Table of surface energy and mean nearest-neighbour distance for films that contain gallium

Listed here are 10 films that contain gallium together with their surface energy and mean nearest-neighbour distance, which were obtained from PET-OMat-S calculations in UPET 0.3.1.

\begin{tabular}{lrrrr}
\hline
crystal & crystal structure & film & surface energy (J/m²) & mean nearest-neighbour distance (Å) \\
\hline
GaInSbP(11-20) & P3m1 & 8.4 Å & 0.2 & 2.5222 \\
Ga2BiSb(11-20) & R3m & 8.9 Å & 0.4 & 2.7150 \\
GaAlAs2(11-20) & R3m & 4.1 Å & 0.5 & 2.4229 \\
Ga3AlAs4(010) & Cm & 8.1 Å & 0.5 & 2.4574 \\
GaIn2P3(100) & I-4m2 & 8.1 Å & 0.6 & 2.4688 \\
Al2GaAs2P(100) & Imm2 & 7.9 Å & 0.7 & 2.4111 \\
GaAlP2(11-20) & P3m1 & 7.6 Å & 0.7 & 2.3413 \\
SrGaCu2(11-20) & R-3m & 4.2 Å & 0.8 & 2.6136 \\
GaInN2(100) & Pmn2\_1 & 10.2 Å & 1.2 & 1.9794 \\
AlGa5N6(10-10) & P31m & 4.8 Å & 1.8 & 1.8745 \\
\hline
\end{tabular}

Moving to entries with a higher surface energy, one usually finds that the mean nearest-neighbour distance is smaller. This does not hold for SrGaCu2(11-20) compared with GaAlAs2(11-20). With a higher surface energy, 0.8 J/m² versus 0.5 J/m², SrGaCu2(11-20) nonetheless has a larger mean nearest-neighbour distance, 2.6136 Å versus 2.4229 Å.